The table lists work function and density of states near the Fermi level for 19 films that contain nitrogen, calculated with PBE in Quantum ESPRESSO 7.5.

<table>
<tr><th>crystal</th><th>crystal structure</th><th>film</th><th>work function (eV)</th><th>DOS within 0.2 eV of the Fermi level (states/eV per atom)</th></tr>
<tr><td>B4AsPN2(11-20)</td><td>R3m</td><td>7.4 Å</td><td>4.6</td><td>0.052</td></tr>
<tr><td>Hf2TiCN2(110)</td><td>I4/mmm</td><td>8.9 Å</td><td>2.7</td><td>0.228</td></tr>
<tr><td>Hf4C3N(11-20)</td><td>R-3m</td><td>8.2 Å</td><td>3.6</td><td>0.284</td></tr>
<tr><td>Ti2CN(110)</td><td>P4/mmm</td><td>6.4 Å</td><td>3.5</td><td>0.319</td></tr>
<tr><td>Zr2Hf3N5(100)</td><td>C2/m</td><td>14.0 Å</td><td>3.9</td><td>0.319</td></tr>
<tr><td>HfTiN2(001)</td><td>Pmmn</td><td>15.8 Å</td><td>3.7</td><td>0.391</td></tr>
<tr><td>TaMoN2(10-10)</td><td>P-3m1</td><td>10.0 Å</td><td>4.2</td><td>0.417</td></tr>
<tr><td>Ti2NbCN2(10-10)</td><td>P-3m1</td><td>10.6 Å</td><td>3.8</td><td>0.432</td></tr>
<tr><td>Ta2WCN2(010)</td><td>Amm2</td><td>13.8 Å</td><td>4.4</td><td>0.445</td></tr>
<tr><td>VWN2(100)</td><td>Imm2</td><td>7.1 Å</td><td>4.5</td><td>0.550</td></tr>
<tr><td>HfTi2N3(010)</td><td>Immm</td><td>4.4 Å</td><td>2.7</td><td>0.589</td></tr>
<tr><td>TiMoN2(10-10)</td><td>P-3m1</td><td>7.4 Å</td><td>4.2</td><td>0.594</td></tr>
<tr><td>ZrHfN2(11-20)</td><td>P-6m2</td><td>4.8 Å</td><td>3.7</td><td>0.652</td></tr>
<tr><td>TaNb3V2N6(10-10)</td><td>P-62m</td><td>8.7 Å</td><td>4.1</td><td>0.665</td></tr>
<tr><td>V2CN(110)</td><td>P4/mmm</td><td>10.3 Å</td><td>4.1</td><td>0.709</td></tr>
<tr><td>NbMoCN(11-20)</td><td>P6_3mc</td><td>4.4 Å</td><td>3.8</td><td>0.744</td></tr>
<tr><td>Ti3MoN2(100)</td><td>Imm2</td><td>6.3 Å</td><td>3.6</td><td>0.791</td></tr>
<tr><td>TaVN2(11-20)</td><td>P-6m2</td><td>4.3 Å</td><td>3.9</td><td>1.025</td></tr>
<tr><td>Ti4CN(100)</td><td>Cmmm</td><td>7.1 Å</td><td>3.6</td><td>1.041</td></tr>
</table>

Density of states near the Fermi level ranges from 0.052 states/eV per atom for B4AsPN2(11-20) to 1.041 states/eV per atom for Ti4CN(100). Here density of states near the Fermi level says little about work function.

With almost equal densities of states near the Fermi level, 0.589 states/eV per atom and 0.594 states/eV per atom, HfTi2N3(010) and TiMoN2(10-10) still differ clearly in work function: 2.7 eV against 4.2 eV. Averaged over the 4 crystals that contain vanadium, the density of states near the Fermi level is 0.737 states/eV per atom. Over the remaining crystals it is 0.487 states/eV per atom.